## Formation energy and band gap for crystals that contain caesium: calculated values

The following table holds calculated values of the formation energy and band gap for 10 crystals that contain caesium. The calculations were done with PBE+D3(BJ) in VASP.

```
crystal                     formation energy (eV/atom)  band gap (eV)
Cs2Zn3SeN2 (P6/mmm)                              −0.12          0.444
Cs2SiSe4 (C2/m)                                  −0.88          1.912
CsI3 (I4/mmm)                                    −0.93          0.000
CsTlI3 (cubic perovskite)                        −1.12          0.000
CsPbI3 (cubic perovskite)                        −1.26          1.336
CsTlBr3 (cubic perovskite)                       −1.32          0.000
CsRbInAuCl6 (F-43m)                              −1.36          0.000
CsTlCl3 (cubic perovskite)                       −1.43          0.000
CsCdBr3 (cubic perovskite)                       −1.46          0.784
CsRbInAgCl6 (F-43m)                              −1.50          0.941
```

Of all crystals listed, Cs2Zn3SeN2 has the highest formation energy, at −0.12 eV/atom, and CsRbInAgCl6 the lowest, at −1.50 eV/atom. When the crystals are compared by band gap and by formation energy, no clear connection between the two is found.

Calculations of this kind do not show whether all of these crystals can be made, and some of them exist only on paper.